UPET was used with PET-OMAD-S to calculate the minimum optical phonon frequency, elastic constant C11 and lattice parameter a of 10 crystals with the half-Heusler structure. The table gives the results.

| crystal | min. optical phonon at Γ (cm⁻¹) | C11 (GPa) | a (Å) |
|---|---|---|---|
| LiZnN | 342.2 | 286 | 4.854 |
| LiCdN | 294.8 | 194 | 5.307 |
| LiCuS | 163.8 | 123 | 5.472 |
| AlCuAg | 175.0 | 107 | 5.832 |
| LiHgP | 158.2 | 93 | 6.058 |
| TiPtSn | 184.3 | 203 | 6.153 |
| InCuAu | 111.5 | 86 | 6.177 |
| InAuPd | 115.3 | 100 | 6.242 |
| NaAlGe | 236.2 | 103 | 6.310 |
| InAuGe | 43.2 | 66 | 6.398 |

For LiZnN, the elastic constant C11 is 286 GPa. No other crystal here reaches that. At the other end stands InAuGe, with 66 GPa. Where the minimum optical phonon frequency is higher, the elastic constant C11 is mostly higher too. NaAlGe and LiCuS break the tendency. With 236.2 cm⁻¹, the minimum optical phonon frequency of NaAlGe is higher than the 163.8 cm⁻¹ of LiCuS. Its elastic constant C11, 103 GPa, is lower than the 123 GPa of LiCuS. Split the table in two. The 3 crystals that contain indium average 84 GPa in elastic constant C11. The others average 158 GPa.